### Crystals that contain manganese: mean nearest-neighbour distance, density of states near the Fermi level and formation energy

For 19 crystals that contain manganese, the mean nearest-neighbour distance, density of states near the Fermi level and formation energy listed here come from calculations with r2SCAN, carried out in VASP 6.6.1. Unlike the other columns, the mean atomic mass needs no calculation of this kind, since it comes straight from the formula. These calculations say nothing about whether each crystal can be made in practice, and a few of them have so far existed only on paper.

| crystal | structure | mean nearest-neighbour distance (Å) | DOS within 0.2 eV of the Fermi level (states/eV per atom) | mean atomic mass (u) | formation energy (eV/atom) |
|---|---|---|---|---|---|
| La2MnAlSe6 | Fm-3m | 2.66 | 0.22 | 83 | -1.3095 |
| Mn2FeNiO6 | R3 | 1.93 | 0.23 | 32 | -1.7658 |
| MnPt | P4/mmm | 2.71 | 0.23 | 125 | -0.7448 |
| SrMn3O4 | P4/mmm | 2.04 | 0.25 | 40 | -2.0600 |
| MnPd2Sn | Heusler | 2.77 | 0.38 | 97 | -0.5382 |
| MnPtSb | P4_2/mmc | 2.72 | 0.39 | 124 | -0.4643 |
| MnPtBi | P4_2/mmc | 2.79 | 0.41 | 153 | -0.2569 |
| Mn4Ga5Ni | P4/mmm | 2.61 | 0.47 | 63 | -0.2469 |
| MnNi2Sn | Heusler | 2.61 | 0.52 | 73 | -0.2699 |
| Mn4In5Ni | P4/mmm | 2.87 | 0.58 | 85 | -0.0251 |
| MnNiPdPt | P2/m | 2.66 | 0.59 | 104 | -0.2888 |
| MnFeNiPd | P4mm | 2.55 | 0.61 | 69 | -0.1944 |
| MnCr3AlGa | P4mm | 2.42 | 0.62 | 51 | 0.0690 |
| Mn2B | I4/mcm | 2.11 | 0.78 | 40 | -0.1277 |
| MnSi | CsCl type | 2.40 | 0.90 | 42 | -0.1158 |
| Mn2Al | I4/mmm | 2.40 | 0.92 | 46 | 0.0057 |
| Mn2P | I4/mcm | 2.26 | 1.05 | 47 | -0.0073 |
| MnFe3 | P-6m2 | 2.39 | 1.17 | 56 | 0.6028 |
| VMn3 | Cu3Au type | 2.51 | 1.40 | 54 | 0.4364 |

At one end of the range stands Mn4In5Ni, whose mean nearest-neighbour distance of 2.87 Å is the largest here. At the other end is Mn2FeNiO6, with 1.93 Å. There is a general trend linking the two properties. Crystals whose mean atomic mass is higher mostly have a mean nearest-neighbour distance that is larger too. MnPt and Mn4In5Ni go against the tendency: MnPt has the higher mean atomic mass of the two (125 u against 85 u), while its mean nearest-neighbour distance is smaller (2.71 Å against 2.87 Å).